**Minimum direct gaps of crystals of three elements**

This table lists the minimum direct gaps of 11 crystals of three elements. The values were calculated with MS2 in GPAW. The structures used here come from an earlier relaxation with PBEsol. The mean atomic mass column was not calculated. It comes from the formula of each crystal.

| crystal | structure | mean atomic mass (u) | minimum direct gap (eV) |
|---|---|---|---|
| Ga2InP3 | Imm2 | 58 | 1.8 |
| ZnCdTe2 | I-42d | 108 | 1.2 |
| MgSiN2 | Pna2_1 | 20 | 4.9 |
| SrZrO3 | I4/mcm | 45 | 4.2 |
| Ge2N2O | Cmc2_1 | 38 | 3.3 |
| PbTiO3 | cubic perovskite | 61 | 1.8 |
| NbCu3Se4 | P-43m | 75 | 1.9 |
| CsPbF3 | cubic perovskite | 79 | 2.6 |
| Al3AsP2 | I-4m2 | 36 | 2.2 |
| PbZrO3 | I4/mcm | 69 | 2.3 |
| Ag3IBr2 | P-6m2 | 102 | 0.7 |

In most cases, a higher mean atomic mass goes with a smaller minimum direct gap. Comparing CsPbF3 and Ga2InP3 shows an exception. The mean atomic mass is higher for CsPbF3 (79 u) than for Ga2InP3 (58 u). The minimum direct gap, however, is larger for CsPbF3 (2.6 eV) than for Ga2InP3 (1.8 eV). The largest minimum direct gap in the table belongs to MgSiN2 (4.9 eV). The smallest minimum direct gap belongs to Ag3IBr2 (0.7 eV).